## Crystals of space group C2/m: calculated longitudinal speed of sound, band gap and transverse speed of sound

In this example we computed the longitudinal speed of sound, band gap and transverse speed of sound of 8 crystals of space group C2/m. Every calculation used PBEsol and was run in GPAW 26.7.0. We should add that not every crystal in this list is known to be makeable. Calculations like ours do not show this, and some of the crystals exist only on paper.

| crystal | longitudinal speed of sound (km/s) | band gap (eV) | transverse speed of sound (km/s) |
|---|---|---|---|
| Mg | 5.993 | 0.00 | 3.4 |
| NbAs2 | 5.961 | 0.00 | 3.6 |
| ReGe2 | 5.225 | 0.00 | 3.0 |
| SiO2 | 10.434 | 5.57 | 6.1 |
| Rb4PdPtC4 | 3.641 | 1.31 | 1.9 |
| MoSiGe | 7.370 | 0.00 | 4.6 |
| SrCaMg4Sb4 | 4.365 | 0.81 | 2.6 |
| Li2LuBiS4 | 4.102 | 1.88 | 2.4 |

- The transverse speed of sound and the longitudinal speed of sound tended to move together. Crystals whose transverse speed of sound was higher mostly had a longitudinal speed of sound that was higher.
- The trend did not hold for every pair. NbAs2 had the higher transverse speed of sound (3.6 km/s against 3.4 km/s), yet its longitudinal speed of sound (5.961 km/s) was lower than that of Mg (5.993 km/s).
- The highest transverse speed of sound in the table belonged to SiO2, with 6.1 km/s, and the lowest to Rb4PdPtC4, with 1.9 km/s.